### Table of band gap and effective electron mass for crystals that contain yttrium

The table below lists the band gap and effective electron mass I have calculated so far for 13 crystals that contain yttrium, using LDA in GPAW 26.7.0. The crystal structures used here had already been relaxed with PBEsol before I ran these calculations. The mean atomic mass column is taken from the formulas and not from any of the runs.

```
crystal      structure  band gap (eV)  mean atomic mass (u)  electron mass (mₑ)
YAl2Ga4InN8         Pm          1.534                  40.5                0.20
YAlGa2N4         P-42m          1.547                  38.9                0.22
Y3Al2InN6         P31m          1.208                  43.3                0.24
YAl4Ga3N8           Pm          2.376                  32.4                0.26
YAl3Ga2N6         P3m1          2.189                  32.8                0.27
YGa2InO6         P-3m1          1.864                  43.9                0.29
YInO3              R3c          2.617                  50.3                0.38
LiYO2         I4_1/amd          4.330                  32.0                0.48
Li2LuYF8           I-4          7.191                  35.8                0.57
CsRbNaYCl6       F-43m          4.913                  54.3                0.84
LuYSc2O6            R3          4.079                  45.0                1.45
YTaSiGeO8        I-4m2          3.412                  41.5                1.63
YTaSi2O8         I-4m2          3.383                  37.8                1.85
```

Li2LuYF8 comes out with the largest band gap in the table, 7.191 eV, while the smallest band gap, 1.208 eV, belongs to Y3Al2InN6. Broadly, a crystal with a larger band gap also has a larger effective electron mass in these results. The trend fails for Li2LuYF8 and YTaSi2O8. Li2LuYF8 leads in band gap, 7.191 eV to 3.383 eV, and yet its effective electron mass of 0.57 mₑ is smaller than the 1.85 mₑ of YTaSi2O8. I split the table: the mean band gap is 1.771 eV for the 5 crystals that contain aluminium and 3.974 eV for the remaining ones.

With LDA, calculated band gaps usually come out smaller than the measured values.